## Formation energies for a set of crystals of four elements

For 6 crystals of four elements, the table gives formation energies. The values come from PBEsol calculations that I run in GPAW 26.7.0. I include the mean atomic mass for comparison, but it comes straight from the formula, not from the calculations.

```
crystal,structure,formation energy (eV/atom),mean atomic mass (u)
MnFeCo6Si8,R3,-0.65,43.07
CaZrCo2O6,P4/mmm,-1.93,34.52
Zr2HfNbO8,Pmm2,-3.25,48.49
CoNi3GePb,P3m1,0.03,85.81
Zr2InNiAu,Cmmm,-0.59,110.59
Co2Ni2AsP3,Pmm2,-0.47,50.39
```

Of all the crystals here, CoNi3GePb comes out with the highest formation energy (0.03 eV/atom), while Zr2HfNbO8 has the lowest (-3.25 eV/atom). On the whole, the mean atomic mass rises with the formation energy: where the formation energy is higher, the mean atomic mass tends to be higher too. MnFeCo6Si8 and Zr2HfNbO8 go against this: MnFeCo6Si8 has the higher formation energy (-0.65 eV/atom against -3.25 eV/atom), yet its mean atomic mass is lower, 43.07 u against 48.49 u. The mean formation energy is -0.34 eV/atom among the crystals that contain nickel (there are 3) and -1.94 eV/atom among the others.

Calculations of this kind cannot show that all of these crystals can be made. Some of them exist only on paper.